For 8 elemental crystals, we calculated the volume per atom and density with PW91, using GPAW 26.7.0. The results are collected in the table below. The densities here come from PW91, which usually gives volumes slightly larger than measured and therefore densities slightly too low.

\begin{tabular}{lrr}
\hline
crystal & volume per atom (Å³) & density (g/cm³) \\
\hline
C (P6\_3/mmc) & 5.7 & 3.50 \\
Sb (fcc) & 27.6 & 7.31 \\
Ni (hcp) & 11.0 & 8.87 \\
Al (fcc) & 16.6 & 2.70 \\
Os (hcp) & 14.2 & 22.25 \\
Pb (fcc) & 31.6 & 10.90 \\
Zn (fcc) & 15.0 & 7.22 \\
Nb (Pm-3m) & 19.8 & 7.80 \\
\hline
\end{tabular}

The volume per atom ranges from 5.7 Å³ for C to 31.6 Å³ for Pb. For these crystals, knowing the volume per atom tells you little about the density. A density in g/cm³ is 1.6605 times the mean atomic mass in u divided by the volume per atom in Å³.